# Crystals that contain lead, calculated volume per atom and density

The volume per atom and density of 11 crystals that contain lead in this table come from PET-MAD-S 1.6 calculations in UPET 0.3.1. Mean atomic masses come from the formulas, not from the calculations.

```
crystal       structure  mean atomic mass (u)  volume per atom (Å³)  density (g/cm³)
Si6PbC7             R3m                    33                11.420            4.775
TiPbO4             Cmmm                    53                12.159            7.262
CrPbO4           P2_1/c                    54                14.642            6.109
BaZr2PbO6          Pmm2                    62                14.764            7.007
Ge2SnPbAs2P2         Cm                    85                22.032            6.434
Sr6SnPbO2         Fm-3m                    88                27.493            5.337
Sr6SnPbO2        P4/mmm                    88                27.496            5.337
Mg4PbTe4Se          R3m                    89                34.412            4.313
CsPbI3           I4/mcm                   144                49.220            4.864
Pb4Te2SeS          P2/m                   149                31.571            7.857
Pt2SiPb          Pmc2_1                   156                19.683           13.191
```

The volume per atom is largest for CsPbI3, at 49.220 Å³, and smallest for Si6PbC7, at 11.420 Å³. Where the volume per atom is larger, the mean atomic mass is usually higher too. Sr6SnPbO2 (P4/mmm) does not fit this trend. Its volume per atom is larger than that of Pt2SiPb (27.496 Å³ against 19.683 Å³), yet its mean atomic mass is lower (88 u against 156 u).